## Computed values of density of states near the Fermi level and Fermi velocity for crystals with the fcc structure

FLEUR MaX-R8.1 calculations with LDA provided the density of states near the Fermi level and Fermi velocity of the 16 crystals with the fcc structure in the table. Before these calculations, the structures had been relaxed with PBE.

```
crystal  DOS within 0.2 eV of the Fermi level (states/eV per atom)  mean Fermi velocity (×10⁵ m/s)
Ag                                                             0.3                            13.9
Au                                                             0.3                            13.0
Cu                                                             0.3                            10.8
In                                                             0.5                            13.7
Re                                                             0.9                             7.2
Ru                                                             1.1                             6.7
Tc                                                             1.1                             6.7
Co                                                             1.2                             3.5
Ta                                                             1.3                             5.5
Mo                                                             1.3                             5.3
Nb                                                             1.6                             4.9
Ti                                                             1.7                             3.4
Fe                                                             1.8                             3.5
Ni                                                             1.8                             2.7
Pt                                                             1.9                             4.2
Pd                                                             2.3                             2.8
```

The Fermi velocity is highest for Ag, at 13.9 ×10⁵ m/s, and lowest for Ni, at 2.7 ×10⁵ m/s. Crystals with a higher density of states near the Fermi level generally have a lower Fermi velocity. Pt and Ti are one exception. Pt has the higher density of states near the Fermi level of the two, 1.9 states/eV per atom compared with 1.7 states/eV per atom, while its Fermi velocity, 4.2 ×10⁵ m/s, is higher than that of Ti, 3.4 ×10⁵ m/s. In addition, Nb has a higher density of states near the Fermi level than Co (1.6 states/eV per atom and 1.2 states/eV per atom, respectively) but a higher Fermi velocity (4.9 ×10⁵ m/s and 3.5 ×10⁵ m/s, respectively), which constitutes a further exception.